Net spin moment per atom and density of states near the Fermi level for a set of crystals that contain oxygen

This table lists the net spin moment per atom and density of states near the Fermi level of 6 crystals that contain oxygen, which I calculated with LDA in Quantum ESPRESSO 7.5. All structures come from an earlier relaxation with rev-vdW-DF2, and I used them as they were. The mean atomic mass follows from the chemical formula alone, so it is not a computed result.

| crystal | structure | net moment per atom (μB) | DOS within 0.2 eV of the Fermi level (states/eV per atom) | mean atomic mass (u) |
|---|---|---|---|---|
| Cr2GePbO6 | P4mm | 0.400 | 0.412 | 47.98 |
| CuSn3O4 | P4/mmm | 0.000 | 0.504 | 60.46 |
| Ni2SBr2O | Pmm2 | 0.046 | 0.551 | 54.21 |
| CoIrSb2O6 | P4mm | 0.209 | 0.561 | 59.07 |
| CoH2O2 | P-3m1 | 0.600 | 0.898 | 18.59 |
| FeClO | Pmmn | 1.307 | 1.085 | 35.76 |

Of all the crystals here, FeClO has the highest density of states near the Fermi level (1.085 states/eV per atom) and Cr2GePbO6 the lowest density of states near the Fermi level (0.412 states/eV per atom). Most crystals with a larger net spin moment per atom also come out with a higher density of states near the Fermi level. Compare Cr2GePbO6 with Ni2SBr2O. With 0.400 μB against 0.046 μB, Cr2GePbO6 has a larger net spin moment per atom, yet its density of states near the Fermi level of 0.412 states/eV per atom is lower than the 0.551 states/eV per atom of Ni2SBr2O.